### Calculated bulk modulus, minimum optical phonon frequency and Poisson's ratio for crystals of space group R3m that contain antimony

I ran MACE-MPA-0 calculations in MACE 0.3.16 on 18 crystals of space group R3m that contain antimony, and the table below collects their bulk modulus, minimum optical phonon frequency and Poisson's ratio.

| crystal | bulk modulus (GPa) | min. optical phonon at Γ (cm⁻¹) | Poisson's ratio |
|---|---|---|---|
| Al4GaSb5 | 53 | 35.53 | 0.2935 |
| Ga2In5Sb7 | 43 | 19.88 | 0.3060 |
| Al4Sb3As3P4 | 43 | 14.53 | 0.3305 |
| In4SbAsP2 | 53 | 31.46 | 0.3295 |
| Al2In5Sb7 | 42 | 20.16 | 0.3099 |
| GaIn3Sb4 | 43 | 29.41 | 0.3087 |
| Al4InSb5 | 49 | 31.15 | 0.2985 |
| Sb7As | 36 | 45.82 | 0.3281 |
| TiSbO3 | 95 | 132.96 | 0.3381 |
| Al7Sb3P4 | 73 | 34.97 | 0.3140 |
| Al2Ga3Sb3As2 | 54 | 33.90 | 0.2898 |
| Bi5Sb3 | 32 | 24.44 | 0.3493 |
| GaBiSbAs | 39 | 42.83 | 0.3463 |
| Ga2In3Sb4As | 44 | 27.19 | 0.3035 |
| NaSbTeSe | 30 | 68.10 | 0.2882 |
| Ag6SbPTe6 | 27 | 13.07 | 0.3937 |
| AuSbTe2 | 23 | 43.61 | 0.2714 |
| AlInSbN | 62 | 66.81 | 0.3525 |

I find no clear link between the minimum optical phonon frequency and the Poisson's ratio for these crystals. The crystals that contain phosphorus, 4 in number, average 0.3419 in Poisson's ratio, while the rest average 0.3131. Ag6SbPTe6 has the highest Poisson's ratio here (0.3937), while AuSbTe2 has the lowest (0.2714). For NaSbTeSe and AlInSbN, a near match in minimum optical phonon frequency (68.10 cm⁻¹, 66.81 cm⁻¹) comes with a clear gap in Poisson's ratio (0.2882, 0.3525).